**Minimum direct gaps for a set of crystals that contain calcium**

For 12 crystals that contain calcium, we calculated the minimum direct gaps with HSE06 as implemented in VASP. The crystal structures had been relaxed beforehand with a different method, PBEsol. Unlike the other columns, the mean atomic mass was not calculated but taken from the formula.

```
crystal,structure,minimum direct gap (eV),mean atomic mass (u)
SrCaMg4Sb4,P2/m,1.414,71
CaSnS2,R-3m,1.778,56
CaMgAsBr,Pmm2,2.053,55
CaIn2Te4,I-4,2.067,111
Ca3BiPO8,R3m,3.153,38
CaTiO3,Pnma,3.858,27
CaLiHfNbO6,F-43m,3.960,41
CaTi2PbO6,Pmm2,4.115,44
Ca2MgS3,Immm,4.268,33
Ca2ZrPbO6,Fm-3m,4.549,47
KCaCO3F,P-6m2,6.235,23
SrCaF4,P4/mmm,9.146,34
```

A higher mean atomic mass generally goes with a smaller minimum direct gap, although not in every case. The tendency does not hold for Ca2ZrPbO6 and CaTiO3. Although Ca2ZrPbO6 has a higher mean atomic mass, 47 u compared with 27 u, its minimum direct gap of 4.549 eV is larger than the 3.858 eV of CaTiO3. Across the table, the minimum direct gap spans from 1.414 eV for SrCaMg4Sb4 up to 9.146 eV for SrCaF4.